Point defects in crystals that contain zinc compared by density of states near the Fermi level and change in volume per atom

For 11 point defects in crystals that contain zinc, the table gives density of states near the Fermi level and change in volume per atom. Everything in it was computed with PBEsol in Quantum ESPRESSO 7.5.

| crystal | crystal structure | defect | DOS within 0.4 eV of the Fermi level (states/eV per atom) | change in volume (%) |
|---|---|---|---|---|
| ZrZn2 | cubic Laves | Y-doped, cell of 24 atoms | 0.939 | 1.7 |
| HfZn2 | cubic Laves | 6.25% Cu | 0.922 | −0.6 |
| YZn | CsCl type | Hg-doped, cell of 32 atoms | 0.901 | 1.3 |
| MnZn | CsCl type | 6.25% Ni | 0.597 | −0.8 |
| Mn2ZnS4 | spinel | Ga-doped, cell of 28 atoms | 0.582 | 0.0 |
| ZnAu5Pt6 | P-6m2 | 6.67% Ag | 0.525 | −0.1 |
| Ba3ZnRu2O9 | P-3m1 | Re-doped, cell of 30 atoms | 0.477 | 0.8 |
| NaZn4As3 | R-3m | 25% Li | 0.290 | −2.4 |
| MgZn2 | P6_3/mmc | 8.33% Li | 0.250 | −0.6 |
| Zn2CdCuO4 | P3m1 | 25% F | 0.237 | 3.9 |
| TaZnB4 | Pmmm | 12.5% C | 0.200 | −0.7 |

The density of states near the Fermi level and the change in volume per atom don't appear to be related in any obvious way here.